Mean nearest-neighbour distance, density of states near the Fermi level and work function of films with (010) faces that contain copper: calculated values

The table lists the mean nearest-neighbour distance, density of states near the Fermi level and work function of 12 films with (010) faces that contain copper, calculated with PBEsol in GPAW.

| crystal | crystal structure | film | mean nearest-neighbour distance (Å) | DOS within 0.2 eV of the Fermi level (states/eV per atom) | work function (eV) |
|---|---|---|---|---|---|
| ScCu(010) | Cmcm | 19.8 Å | 2.65 | 0.893 | 3.5 |
| CoCuSi2(010) | Pmc2_1 | 5.7 Å | 2.31 | 0.631 | 4.1 |
| TiCuMo2(010) | – | 9 Å, Cu at the surface | 2.55 | 1.091 | 4.4 |
| CuAuSn2(010) | Pnnm | 14.6 Å | 2.66 | 0.403 | 4.4 |
| AlCuAg2(010) | Cm | 7.4 Å | 2.55 | 0.353 | 4.4 |
| CuIrGe2(010) | Pnnm | 13.1 Å | 2.45 | 0.476 | 4.5 |
| NiCu5(010) | C2/m | 15.1 Å | 2.48 | 0.453 | 4.5 |
| Al5Cu3Ag2(010) | C2/m | 6.2 Å | 2.53 | 0.380 | 4.6 |
| CuRuBC(010) | Amm2 | 3.5 Å | 1.87 | 0.791 | 4.8 |
| Fe3Co5Cu2(010) | – | 10 Å, Cu at the surface | 2.38 | 0.996 | 4.9 |
| CuAsS(010) | Pnma | 7.5 Å | 2.24 | 0.305 | 5.1 |
| MgCu2O3(010) | Pmmn | 9.3 Å | 1.97 | 0.612 | 5.5 |

Among these crystals, the mean nearest-neighbour distance was largest for CuAuSn2(010), with 2.66 Å, and smallest for CuRuBC(010), with 1.87 Å. The mean nearest-neighbour distance tended to fall as the work function rose. The tendency did not hold for Al5Cu3Ag2(010) compared with CoCuSi2(010): with a larger work function (4.6 eV against 4.1 eV), Al5Cu3Ag2(010) had a larger mean nearest-neighbour distance, 2.53 Å against 2.31 Å.